Bulk modulus, formation energy and Young's modulus for a set of crystals of space group Cm

For 15 crystals of space group Cm, the bulk modulus, formation energy and Young's modulus were calculated with MACE-MPA-0 in MACE 0.3.16, and the results are collected in the table.

```
crystal         bulk modulus (GPa)  formation energy (eV/atom)  Young's modulus (GPa)
In3Au2PdSn6                     46                      -0.097                  22.42
KNaPt4Se3S3                     22                      -0.623                  25.74
Al2SbAs                         62                      -0.300                  73.91
AlGa3SbAs2P                     63                      -0.329                  80.57
Ga5In3SbAsP6                    67                      -0.284                  85.69
Si11Ge2SnC2                     68                       0.245                  86.93
Si4Ge2SnC                       75                       0.260                  89.63
Si8GeSn2C5                      87                       0.400                  93.87
Zn3AlGa2In3O12                 153                      -1.928                 152.72
TiMoH                          186                      -0.189                 168.06
Ta3NbAs6P2                     147                      -0.510                 196.55
TaNbAs4                        144                      -0.513                 201.70
Ni5Cu                          180                       0.033                 202.09
Co2Ni4PtIrSi8                  174                      -0.558                 208.52
Ta3V3AsP5                      192                      -0.763                 301.92
```

The bulk modulus generally follows the Young's modulus. A higher Young's modulus usually comes with a higher bulk modulus, though not in every case. TaNbAs4 and Zn3AlGa2In3O12 go against this tendency. The Young's modulus of TaNbAs4 is higher (201.70 GPa against 152.72 GPa), while its bulk modulus is lower: 144 GPa against 153 GPa.